# Calculated values of elastic constant C13 and minimum direct gap across crystals of three elements

The table below lists the elastic constant C13 and minimum direct gap of 14 crystals of three elements, calculated with revPBE in SIESTA 5.4.2.

\begin{tabular}{lrr}
\hline
crystal & C13 (GPa) & minimum direct gap (eV) \\
\hline
CdPbSe2 (R-3m) & 35 & 0.84 \\
MgCd3Se4 (P3m1) & 28 & 0.98 \\
K4HgAs2 (R-3m) & 9 & 0.89 \\
MgCd3Te4 (P3m1) & 18 & 0.95 \\
SnCO4 (I-4) & 37 & 3.07 \\
CsNaF2 (R-3m) & 17 & 5.57 \\
InBP2 (P-4m2) & 56 & 0.54 \\
GaBP2 (P-4m2) & 58 & 0.87 \\
ScGaO3 (R32) & 105 & 3.53 \\
InBN2 (P-4m2) & 130 & 0.78 \\
LiBiO3 (R-3) & 14 & 0.92 \\
Pb2SeS (P3m1) & 15 & 0.79 \\
ZnSiN2 (P3m1) & 67 & 0.61 \\
YAlN2 (P3m1) & 100 & 2.31 \\
\hline
\end{tabular}

The highest elastic constant C13 in the table belongs to InBN2, at 130 GPa, and the lowest to K4HgAs2, at 9 GPa. The minimum direct gap does not appear to follow the elastic constant C13 in any consistent way here. The mean elastic constant C13 is 99 GPa among the 3 crystals that contain nitrogen and 36 GPa among the rest.